In the table, 20 films with (111) faces appear with their mean nearest-neighbour distance and surface energy. Each value was calculated with PET-MAD-S 1.6 in UPET.

| crystal | crystal structure | film | mean nearest-neighbour distance (Å) | surface energy (J/m²) |
|---|---|---|---|---|
| W(111) | bcc | 10.1 Å | 2.6112 | 4.00 |
| Mo(111) | bcc | 6.3 Å | 2.5795 | 3.25 |
| Nb(111) | bcc | 6.7 Å | 2.7010 | 2.65 |
| Rh(111) | fcc | 4.4 Å | 2.6092 | 2.44 |
| ScIr3(111) | Cu3Au type | 9.0 Å | 2.7132 | 2.25 |
| Ni3Si(111) | Cu3Au type | 10.1 Å | 2.4215 | 2.14 |
| Cu3Pt(111) | Cu3Au type | 10.8 Å | 2.5787 | 1.70 |
| TiZn3(111) | Cu3Au type | 4.5 Å | 2.5576 | 1.47 |
| Sc3In(111) | Cu3Au type | 7.7 Å | 3.1714 | 1.32 |
| NiSi2(111) | fluorite | 18.7 Å | 2.3114 | 1.27 |
| CuAu3(111) | Cu3Au type | 9.2 Å | 2.7793 | 0.97 |
| ZnAl3(111) | Cu3Au type | 9.3 Å | 2.8068 | 0.90 |
| Al3Ag(111) | Cu3Au type | 4.7 Å | 2.8197 | 0.80 |
| Ag2O(111) | Pn-3m | 8.2 Å | 2.0592 | 0.66 |
| In2Au(111) | antifluorite | 11.6 Å | 2.8321 | 0.62 |
| Mg3Bi(111) | Cu3Au type | 10.5 Å | 3.1992 | 0.48 |
| LaBi3(111) | Cu3Au type | 5.8 Å | 3.2793 | 0.44 |
| BaF2(111) | fluorite | 14.4 Å | 2.6520 | 0.37 |
| Li2Se(111) | antifluorite | 6.9 Å | 2.5516 | 0.35 |
| Cs2TiCl6(111) | Fm-3m | 17.6 Å | 2.6312 | 0.08 |

Reading down the column, we found the largest mean nearest-neighbour distance for LaBi3(111) (3.2793 Å) and the smallest mean nearest-neighbour distance for Ag2O(111) (2.0592 Å). In this table, the surface energy and the mean nearest-neighbour distance showed no clear relation to each other.